Exercise: comparing degree of spin polarisation near the Fermi level and mean nearest-neighbour distance across crystals that contain gadolinium

Here we look at 13 crystals that contain gadolinium. Their degree of spin polarisation near the Fermi level and mean nearest-neighbour distance were calculated with PBEsol, using VASP, and are collected in the table. The mean atomic mass is taken from the formula, not computed in the calculations.

```
crystal,degree of spin polarisation (%),mean nearest-neighbour distance (Å),mean atomic mass (u)
GdAl2 (cubic Laves),26.61,2.928,70.4
Gd2SiGe (Amm2),25.10,2.759,103.8
GdCd2 (cubic Laves),20.02,3.088,127.4
GdPt2Si2 (I4/mmm),13.44,2.540,120.7
GdIr3 (Cu3Au type),13.21,2.842,183.5
LaGdAu4 (F-43m),13.12,2.975,180.7
GdYPt2Pb2 (R3m),11.54,2.880,175.1
GdNi2B2C (I4/mmm),10.93,1.853,51.4
GdAgGe (P-62m),3.75,2.797,112.6
GdRh5 (P6/mmm),2.60,2.656,112.0
GdCo3B2 (P6/mmm),1.55,2.198,59.3
SrGdCuO4 (I4mm),0.46,2.060,53.2
CaGdCuO4 (I4mm),0.32,2.014,46.4
```

As a rule, the mean nearest-neighbour distance and the degree of spin polarisation near the Fermi level rise together here, although the rule need not hold for every pair. A case that runs against it is LaGdAu4, whose mean nearest-neighbour distance of 2.975 Å exceeds the 2.759 Å of Gd2SiGe, while its degree of spin polarisation near the Fermi level of 13.12 % is lower than the value for Gd2SiGe, 25.10 %.